All 12 crystals of space group P-3m1 in the table were run with r2SCAN in VASP 6.6.1, and the columns give Fermi velocity and net spin moment per atom. For the structures themselves, a prior relaxation with PBE was used.

```
crystal  mean Fermi velocity (×10⁵ m/s)  net moment per atom (μB)
NbMnP2                            3.633                      0.62
VWSb2                             2.355                      0.51
NiPd                              2.357                      0.57
MnCuTe2                           6.335                      1.01
CrAuSe2                           4.106                      0.76
HfVN2                             3.926                      0.41
TiMnP2                            4.206                      0.84
CoPd                              3.947                      1.13
VCrAs2                            3.669                      1.12
CrWSb2                            3.351                      1.09
AlCo3                             3.604                      1.28
VMnAs2                            3.543                      1.17
```

AlCo3 has the largest net spin moment per atom here (1.28 μB), and HfVN2 the smallest (0.41 μB). Comparing net spin moment per atom with Fermi velocity across the table, I don't see a clear pattern.